# Data set: maximum atomic spin moment and distance to the site's neighbours of point defects in crystals that contain gallium

Each row of the table corresponds to one of 9 point defects in crystals that contain gallium and gives its maximum atomic spin moment and distance to the site's neighbours. The values were calculated with PBEsol using Quantum ESPRESSO 7.5.

```
crystal,crystal structure,defect,max. spin moment of an atom (μB),mean distance to neighbours (Å)
InGaZnO4,R3m,"Sr-doped, cell of 28 atoms",0.076,2.4149
ScGa2InO6,R3,"Pb-doped, cell of 40 atoms",0.130,2.3275
Al5GaN6,P31m,20% Cd,0.161,2.2209
Al2GaN3,P3m1,"Hg-doped, cell of 24 atoms",0.216,2.1858
ScAl2GaN4,P3m1,"Mg-doped, cell of 32 atoms",0.215,2.0653
ScAl2GaO6,R3,"Ge-doped, cell of 40 atoms",0.194,2.0554
Ga3InN4,P3m1,16.7% Mn,3.083,1.9642
GaN,wurtzite,"Mn-doped, cell of 36 atoms",3.049,1.9602
CrGaO3,R3c,12.5% Ge,2.493,1.9451
```

A larger distance to the site's neighbours mostly goes together with a smaller maximum atomic spin moment in this set, with some exceptions. An example that runs the other way is Hg-doped Al2GaN3, whose distance to the site's neighbours of 2.1858 Å is larger than the 2.0554 Å of Ge-doped ScAl2GaO6, while its maximum atomic spin moment, 0.216 μB, is larger than the 0.194 μB found for Ge-doped ScAl2GaO6. Among the crystals listed, the largest maximum atomic spin moment belongs to Ga3InN4 with 16.7% Mn (3.083 μB) and the smallest maximum atomic spin moment to Sr-doped InGaZnO4 (0.076 μB).